**Worked example with crystals that contain silicon and their density of states near the Fermi level and formation energy**

For this exercise we took 8 crystals that contain silicon and calculated their density of states near the Fermi level and formation energy with PBEsol, using VASP. The results are in the table.

| crystal | DOS within 0.2 eV of the Fermi level (states/eV per atom) | formation energy (eV/atom) |
|---|---|---|
| ZrSi4Ge5 (Imm2) | 0.3 | 0.17 |
| ZrVSiGe (Pm) | 0.7 | -0.54 |
| SrZnSi (P6_3/mmc) | 0.2 | -0.45 |
| Ni6Si2C (P-62m) | 0.3 | -0.36 |
| Si3Ge2PbC2 (Pm) | 0.1 | 0.39 |
| TiSi2 (I4/mmm) | 0.8 | -0.47 |
| LuNiPtSi2 (I4mm) | 0.4 | -0.87 |
| NbPdSi2 (Pmma) | 0.4 | -0.52 |

Next we compared the density of states near the Fermi level with the formation energy. Crystals with a higher density of states near the Fermi level mostly had a lower formation energy, though not in every case. The trend breaks for TiSi2 and LuNiPtSi2. Although the density of states near the Fermi level of TiSi2 is higher (0.8 states/eV per atom, compared with 0.4 states/eV per atom for LuNiPtSi2), the formation energy of TiSi2 is higher (-0.47 eV/atom, compared with -0.87 eV/atom). The density of states near the Fermi level was highest for TiSi2 at 0.8 states/eV per atom and lowest for Si3Ge2PbC2 at 0.1 states/eV per atom.

We should add that not every crystal in this list is known to be makeable. Calculations like ours do not show this, and some of the crystals exist only on paper.